FLEUR calculations with PBEsol provided the band gaps of the 11 crystals of space group R3c in the table. The structures used here had been relaxed previously with a separate method, r2SCAN. Values of the mean atomic mass were not calculated but follow from the composition stated in the formula.

```
crystal,mean atomic mass (u),band gap (eV)
TiFeO3,30,0.000
VFeO3,31,0.000
RuBiO3,72,0.000
BiFeO3,63,0.000
TiRuO3,39,0.461
TiMnO3,30,0.738
ZnGeO3,37,1.792
AlBiO3,57,2.883
MgTiO3,24,3.456
HfZnO3,58,3.511
LiTaO3,47,3.855
```

The 3 crystals that contain iron have a mean band gap of 0.000 eV, the others a mean of 2.087 eV. The values show no systematic dependence of the band gap on the mean atomic mass.